We calculate density of states near the Fermi level and lattice parameter a for 10 crystals with the hcp structure with revPBE, using SIESTA, and list them below.

| crystal | DOS within 0.2 eV of the Fermi level (states/eV per atom) | a (Å) |
|---|---|---|
| Ir | 1.241 | 2.758 |
| Ni | 2.074 | 2.493 |
| Hf | 0.778 | 3.219 |
| Mo | 1.335 | 2.769 |
| Ag | 0.289 | 2.956 |
| Mg | 0.404 | 3.234 |
| Ru | 0.830 | 2.731 |
| Rh | 1.820 | 2.741 |
| Li | 0.489 | 3.082 |
| Ti | 1.098 | 2.961 |

The lattice parameter a ranges from 2.493 Å for Ni to 3.234 Å for Mg. Sorting by density of states near the Fermi level roughly reverses the order by lattice parameter a: the higher the density of states near the Fermi level, the smaller the lattice parameter a, on the whole. Not every pair follows the rule. The density of states near the Fermi level of Hf is higher than that of Ag, 0.778 states/eV per atom against 0.289 states/eV per atom, yet its lattice parameter a, 3.219 Å, is larger than that of Ag, 2.956 Å. Mo and Ru likewise go against the tendency. The density of states near the Fermi level of Mo is higher (1.335 states/eV per atom against 0.830 states/eV per atom), while its lattice parameter a is larger (2.769 Å against 2.731 Å for Ru).